Using GPAW 26.7.0 with MS2, we computed the band gaps for a set of 16 crystals that contain barium, listed in the table that follows. We took structures that had already been relaxed with PBEsol. Unlike the other columns, the mean atomic mass is taken straight from the formula.

```json
[
  {"crystal": "BaCaW2S6 (P4/mmm)", "mean atomic mass (u)": 73.7, "band gap (eV)": 0.0},
  {"crystal": "Ba2Hf2P3I3 (P-6m2)", "mean atomic mass (u)": 110.5, "band gap (eV)": 0.0},
  {"crystal": "BaPd2P2 (I4/mmm)", "mean atomic mass (u)": 82.4, "band gap (eV)": 0.0},
  {"crystal": "Ba2CuTe3 (P-6)", "mean atomic mass (u)": 120.2, "band gap (eV)": 0.0},
  {"crystal": "BaFe2AsP (I4mm)", "mean atomic mass (u)": 71.0, "band gap (eV)": 0.0},
  {"crystal": "Ba2CuSe3 (P-6)", "mean atomic mass (u)": 95.9, "band gap (eV)": 0.0},
  {"crystal": "BaLiP (P6_3/mmc)", "mean atomic mass (u)": 58.4, "band gap (eV)": 1.2},
  {"crystal": "BaSrLi2P2 (Imm2)", "mean atomic mass (u)": 50.1, "band gap (eV)": 1.4},
  {"crystal": "Ba2TiSnO6 (P4/mmm)", "mean atomic mass (u)": 53.7, "band gap (eV)": 2.2},
  {"crystal": "Ba2ZnWO6 (Fm-3m)", "mean atomic mass (u)": 62.0, "band gap (eV)": 3.1},
  {"crystal": "Ba2TiSnO6 (Fm-3m)", "mean atomic mass (u)": 53.7, "band gap (eV)": 3.4},
  {"crystal": "BaZr2PbO6 (P4/mmm)", "mean atomic mass (u)": 62.3, "band gap (eV)": 3.5},
  {"crystal": "BaSrZr2O6 (P4/mmm)", "mean atomic mass (u)": 50.3, "band gap (eV)": 3.6},
  {"crystal": "Ba2ZrHfO6 (Fm-3m)", "mean atomic mass (u)": 64.0, "band gap (eV)": 3.7},
  {"crystal": "BaPbS2O6 (P2_1/m)", "mean atomic mass (u)": 50.5, "band gap (eV)": 3.9},
  {"crystal": "BaSO3 (Pnma)", "mean atomic mass (u)": 43.5, "band gap (eV)": 5.0}
]
```

Take BaSrLi2P2 and BaPbS2O6. Their mean atomic mass is almost the same, 50.1 u and 50.5 u, but the band gap comes out clearly different, 1.4 eV and 3.9 eV. On the whole, the mean atomic mass and the band gap run against each other: where the mean atomic mass is higher, the band gap tends to be smaller. Compare Ba2ZrHfO6 with BaSrLi2P2: the mean atomic mass is higher for Ba2ZrHfO6 (64.0 u against 50.1 u), while the band gap is larger (3.7 eV against 1.4 eV). BaZr2PbO6 and Ba2TiSnO6 (P4/mmm) break the pattern as well: BaZr2PbO6 has the higher mean atomic mass (62.3 u against 53.7 u), yet its band gap is larger than that of Ba2TiSnO6 (P4/mmm) (3.5 eV against 2.2 eV). Splitting the table helps here: crystals that contain oxygen (8 of them) average 3.5 eV in band gap, the remaining ones 0.3 eV.